This entry collects 11 crystals of space group P-3m1. For each one, the Young's modulus and minimum optical phonon frequency were calculated with SevenNet-l3i5+D3(BJ), and the runs were done in SevenNet 0.13.0.

```
crystal    Young's modulus (GPa)  min. optical phonon at Γ (cm⁻¹)
ZnAl2SnO6                 142.16                             60.2
ScGa2InO6                 198.41                             94.3
GdY2N3                    259.83                             98.2
Mg2GeO4                   163.71                            114.8
LaScAl2O6                 170.06                            106.2
ScGaCu2O4                 127.10                             49.2
ScAl2GaO6                 250.24                            113.2
GaInCu2O4                 120.64                             44.6
YScAl2O6                  224.14                            120.3
CeCuSiH                   118.13                             84.0
AlInCu2O4                 131.72                             51.5
```

Of all entries, YScAl2O6 has the highest minimum optical phonon frequency (120.3 cm⁻¹) and GaInCu2O4 has the lowest minimum optical phonon frequency (44.6 cm⁻¹). There is a general tendency for a higher Young's modulus to go with a higher minimum optical phonon frequency. Do not expect it to hold for every pair. GdY2N3 runs against this trend. Its Young's modulus is higher than that of Mg2GeO4 (259.83 GPa against 163.71 GPa), yet its minimum optical phonon frequency is lower (98.2 cm⁻¹ against 114.8 cm⁻¹). Averaged over the 4 crystals that contain copper, the minimum optical phonon frequency is 57.3 cm⁻¹, compared with 101.0 cm⁻¹ for the rest.